The table below gathers 10 crystals that contain copper and gives their mean nearest-neighbour distance and formation energy, all calculated with RPBE in GPAW.

| crystal | mean nearest-neighbour distance (Å) | formation energy (eV/atom) |
|---|---|---|
| CuAgAu2Sn2 (Cmcm) | 2.794 | −0.079 |
| Cu2SnBi (P-6m2) | 2.688 | 0.052 |
| CuIr (R-3m) | 2.675 | 0.105 |
| Cu2AgSn (P-6m2) | 2.608 | 0.167 |
| CuIr (CsCl type) | 2.600 | 0.330 |
| Al2Cu (P4/mmm) | 2.538 | −0.021 |
| AlCuIr (half-Heusler) | 2.487 | 0.041 |
| AlCuRu (half-Heusler) | 2.479 | 0.215 |
| Co2Cu (P4/mmm) | 2.412 | 0.744 |
| NaZn2CuH6 (Fm-3m) | 1.978 | 0.380 |

Broadly speaking, a larger mean nearest-neighbour distance goes hand in hand with a lower formation energy in this table. Not every crystal follows suit. Although CuIr (R-3m) exceeds Al2Cu in mean nearest-neighbour distance, with 2.675 Å against 2.538 Å, its formation energy of 0.105 eV/atom is higher than that of Al2Cu, which is −0.021 eV/atom. The same kind of departure appears for Cu2AgSn and AlCuIr. Here Cu2AgSn is the crystal with the larger mean nearest-neighbour distance, at 2.608 Å rather than 2.487 Å, but its formation energy, 0.167 eV/atom, is higher than the 0.041 eV/atom of AlCuIr.